Crystals of space group P4/mmm that contain lead: calculated mean nearest-neighbour distance and density

Using VASP with r2SCAN, we calculated the mean nearest-neighbour distance and density of 14 crystals of space group P4/mmm that contain lead, and the results are collected in the table. The mean atomic mass needs no calculation beyond the formula itself.

| crystal | mean nearest-neighbour distance (Å) | density (g/cm³) | mean atomic mass (u) |
|---|---|---|---|
| EuPb3 | 3.47 | 10.8 | 193 |
| LaSnPb2 | 3.46 | 9.5 | 168 |
| CdPb | 3.33 | 9.9 | 160 |
| Pb2TeSe | 3.18 | 8.0 | 155 |
| GePb3Te4 | 3.13 | 7.6 | 151 |
| GePb3Se4 | 2.94 | 7.6 | 126 |
| SnPbTeS | 3.09 | 6.8 | 121 |
| CdPbSe2 | 2.97 | 7.5 | 119 |
| Cs2SnPbBr6 | 3.17 | 4.4 | 107 |
| GePb3S4 | 2.83 | 6.8 | 103 |
| TiNbPb2O6 | 2.14 | 8.4 | 65 |
| BaZr2PbO6 | 2.26 | 7.1 | 62 |
| Sr2SnPbO6 | 2.22 | 6.9 | 60 |
| SrAl2PbO6 | 2.03 | 6.9 | 44 |

Mean nearest-neighbour distance and mean atomic mass tend to rise together here: where the mean nearest-neighbour distance is larger, the mean atomic mass is usually higher too. For Cs2SnPbBr6 (mean nearest-neighbour distance 3.17 Å, mean atomic mass 107 u) and GePb3Se4 (mean nearest-neighbour distance 2.94 Å, mean atomic mass 126 u), the tendency fails: the larger mean nearest-neighbour distance belongs to Cs2SnPbBr6, yet its mean atomic mass is lower. Along the series GePb3S4 2.83 Å, GePb3Se4 2.94 Å, GePb3Te4 3.13 Å, only one element changes, moving down its group, and the mean nearest-neighbour distance rises at each step. Calculations of this kind do not show whether all of these crystals can be made. Some exist only on paper.